The values in the table below are the densities of states near the Fermi level of 18 crystals that contain silicon, calculated with PBE using CP2K. The crystal structures themselves had been relaxed beforehand with PBEsol. Unlike the other columns, the mean atomic mass was not calculated but simply taken from the formula.

| crystal | DOS within 0.2 eV of the Fermi level (states/eV per atom) | mean atomic mass (u) |
|---|---|---|
| V2NiIrSi2 (R3m) | 0.77 | 68.2 |
| Ta2SiC (R-3m) | 0.64 | 100.5 |
| Ti3VSi4 (Pmmm) | 0.62 | 38.4 |
| IrRuSiGe (P4mm) | 0.47 | 98.5 |
| ZrRuSi2 (Pmc2_1) | 0.47 | 62.1 |
| Ti2CuAuSi4 (P-4m2) | 0.46 | 58.6 |
| LaRhSi3 (I4mm) | 0.34 | 65.2 |
| NiSi (P2_13) | 0.34 | 43.4 |
| Ru2SiC (P2_1) | 0.33 | 60.6 |
| TaReSi2Pb2 (C2/m) | 0.33 | 139.6 |
| NbW2SiGe5 (Cm) | 0.31 | 94.6 |
| Ni2Pd2SiGe3 (Pm) | 0.29 | 72.0 |
| Pd2SiGe (P2_1/m) | 0.29 | 78.4 |
| TaMoSi3Ge (Amm2) | 0.26 | 72.3 |
| Co2NiSi6 (I4/mmm) | 0.24 | 38.3 |
| HfSi (Pnma) | 0.22 | 103.3 |
| WSiGe (Cm) | 0.17 | 94.9 |
| Si7C (P-4m2) | 0.03 | 26.1 |

The density of states near the Fermi level ranges from 0.03 states/eV per atom for Si7C up to 0.77 states/eV per atom for V2NiIrSi2. Between the mean atomic mass and the density of states near the Fermi level I can see no clear relation in this table. Although the mean atomic mass of Ti3VSi4 (38.4 u) is close to that of Co2NiSi6 (38.3 u), the two crystals are quite far apart in density of states near the Fermi level, with 0.62 states/eV per atom against 0.24 states/eV per atom.